# Band gaps, computed for crystals that contain silver

We calculated band gaps for 11 crystals that contain silver with revPBE+D3(BJ), using GPAW 26.7.0, and put the results in the table below. All structures had already been relaxed with PBE before these calculations. The mean atomic mass is fixed by the formula alone and isn't an output of the calculations.

| crystal | structure | mean atomic mass (u) | band gap (eV) |
|---|---|---|---|
| AlAgSe2 | I-42d | 73 | 1.206 |
| Ba2AgSb | Heusler | 126 | 0.250 |
| AlAgTeSe | Cc | 85 | 1.103 |
| Ag2O | Pn-3m | 77 | 0.000 |
| Al2CuAg2 | Immm | 67 | 0.000 |
| Sr2Ag2PbAs | P-6m2 | 112 | 0.000 |
| LuAgPF | R3m | 83 | 0.479 |
| AlAgTe2 | I-42d | 98 | 1.110 |
| KAgBr3 | R3c | 77 | 0.000 |
| AlAgS2 | I-42d | 50 | 1.966 |
| Li2AgSb | Cmcm | 61 | 0.230 |

There's no obvious trend connecting band gap with mean atomic mass in these data. Here's a series where only one element changes down the group: AlAgS2 1.966 eV, AlAgSe2 1.206 eV, AlAgTe2 1.110 eV. Band gap goes down at each step.